The table lists formation energy and minimum direct gap for 9 crystals of space group P2_1/c, calculated with PBEsol in GPAW 26.7.0. The mean atomic mass is derived from the formula alone.

| crystal | mean atomic mass (u) | formation energy (eV/atom) | minimum direct gap (eV) |
|---|---|---|---|
| CuP2 | 41.8 | -0.1553 | 0.796 |
| NbSbO4 | 46.4 | -2.1682 | 2.011 |
| IrP2 | 84.7 | -0.7948 | 1.554 |
| BaGa2As2 | 85.3 | -0.6518 | 1.262 |
| Bi2O3 | 93.2 | -1.2540 | 2.336 |
| CuTe2I | 111.4 | -0.1768 | 0.868 |
| Au2BiS3 | 116.5 | -0.1532 | 0.721 |
| OsSbSe | 130.3 | -0.2156 | 1.271 |
| PtI2 | 149.6 | -0.3326 | 0.964 |

Crystals with a larger minimum direct gap mostly have a lower formation energy. Against this tendency, the minimum direct gap of Bi2O3 exceeds that of NbSbO4 (2.336 eV against 2.011 eV), while its formation energy is higher: -1.2540 eV/atom against -2.1682 eV/atom. The largest minimum direct gap belongs to Bi2O3 (2.336 eV), the smallest to Au2BiS3 (0.721 eV).